## Calculated Sommerfeld coefficient, maximum instantaneous d-shell moment and maximum lasting d-shell moment of crystals that contain platinum

For 14 crystals that contain platinum, the Sommerfeld coefficient, maximum instantaneous d-shell moment and maximum lasting d-shell moment were calculated with PBEsol+DMFT in w2dynamics 1.1.5 on the bands of Quantum ESPRESSO 7.5, and the results are collected in the following table. Prior to these calculations, the structures had been relaxed with PBEsol. The DMFT results are for the paramagnetic state at 600 K. The column of mean atomic masses is derived from the formulae and does not depend on the calculations.

| crystal | structure | Sommerfeld coefficient γ (mJ/(K²·mol of atoms)) | max. instantaneous moment of a d shell (μB) | mean atomic mass (u) | max. lasting moment of a d shell (μB) |
|---|---|---|---|---|---|
| CoNi2Pt12 | I4/m | 6.244 | 1.88 | 168 | 1.55 |
| Ni2PtRu3 | Pmma | 4.490 | 1.60 | 103 | 0.26 |
| Co7Pt | Fm-3m | 14.102 | 1.67 | 76 | 0.92 |
| PdPt3Se8 | R-3 | 1.209 | 0.88 | 110 | 0.06 |
| Ba2NiPtSe6 | P-3m1 | 0.706 | 1.09 | 100 | 0.12 |
| CoPt | P4/mmm | 17.996 | 1.78 | 127 | 1.22 |
| Co3Ni4Pt | P2/m | 20.075 | 1.71 | 76 | 1.12 |
| TiPt | P2_1/m | 2.342 | 1.61 | 121 | 0.18 |
| NiPt2 | I4/mmm | 5.560 | 1.06 | 150 | 0.35 |
| Co2NiPt | Amm2 | 20.357 | 1.71 | 93 | 1.09 |
| CoNiPt4 | P4/mmm | 11.407 | 1.79 | 150 | 1.30 |
| CrPt | P4/mmm | 10.600 | 2.56 | 124 | 1.54 |
| NiPt | P4/mmm | 7.138 | 1.06 | 127 | 0.31 |
| Co2PdPt | Pmmm | 29.041 | 1.88 | 105 | 1.56 |

The largest maximum instantaneous d-shell moment in the table is found for CrPt (2.56 μB), and the smallest maximum instantaneous d-shell moment for PdPt3Se8 (0.88 μB). The maximum lasting d-shell moment and the maximum instantaneous d-shell moment are broadly related in the same sense, a larger maximum lasting d-shell moment usually going with a larger maximum instantaneous d-shell moment. The tendency does not hold for NiPt2 and TiPt. Here NiPt2 has the larger maximum lasting d-shell moment (0.35 μB, against 0.18 μB for TiPt), but its maximum instantaneous d-shell moment, 1.06 μB, is smaller than the 1.61 μB found for TiPt. Although CrPt and Co2PdPt hardly differ in the maximum lasting d-shell moment, at 1.54 μB and 1.56 μB, a clear difference is seen in the maximum instantaneous d-shell moment, at 2.56 μB and 1.88 μB.